**Crystals of four elements compared by maximum atomic spin moment and degree of spin polarisation near the Fermi level**

We calculated the maximum atomic spin moment and degree of spin polarisation near the Fermi level of 19 crystals of four elements with TPSS, using VASP 6.6.1, and collected the results in the table below. We took structures that had already been relaxed with PBE. Unlike the other columns, the mean atomic mass is simply worked out from the formula.

| crystal | max. spin moment of an atom (μB) | degree of spin polarisation (%) | mean atomic mass (u) |
|---|---|---|---|
| Y2VCrO6 (P4/mmm) | 2.60 | 50.13 | 38 |
| Mn2GaAg4Si (R-3m) | 3.95 | 16.04 | 80 |
| MnNi4Pt2Ru (Pmm2) | 3.65 | 10.45 | 98 |
| Sr2TiCrO6 (P4/mmm) | 1.85 | 100.00 | 37 |
| Zr2VRu3Si3 (Amm2) | 1.10 | 24.00 | 69 |
| V2AgSbO6 (R3) | 1.26 | 100.00 | 43 |
| AlFeBi2O6 (Fm-3m) | 3.06 | 17.85 | 60 |
| Mn2CdFe4Ge (R-3m) | 2.01 | 7.98 | 65 |
| Mn5NiGeSn (Amm2) | 2.08 | 3.50 | 66 |
| RbAlCuN2 (P-4m2) | 0.36 | 32.97 | 41 |
| MnFeNiPt (Pmmm) | 3.38 | 49.63 | 91 |
| Fe2Ni2PdPt3 (Pmm2) | 3.19 | 54.92 | 115 |
| NiSnPF (P4/mmm) | 0.77 | 80.74 | 57 |
| La2AlFeO6 (Fm-3m) | 2.86 | 24.78 | 46 |
| Sr2NbRuO6 (I4/m) | 0.77 | 93.71 | 47 |
| ScV2IN2 (P-6m2) | 0.62 | 3.67 | 50 |
| Fe2Co2NiPt (P4/mmm) | 2.79 | 63.83 | 81 |
| Fe2Co2NiPd (P4/mmm) | 2.78 | 66.68 | 66 |
| Ti4Cr2CN (P-3m1) | 2.39 | 7.55 | 40 |

For Y2VCrO6 the degree of spin polarisation near the Fermi level is 50.13 % and for MnFeNiPt it is 49.63 %, which is nearly the same. The mean atomic masses differ clearly, though, at 38 u and 91 u. Comparing the degree of spin polarisation near the Fermi level with the mean atomic mass across the table shows no clear pattern. Whether all of these crystals can be made is not something these calculations show, and a few exist only on paper.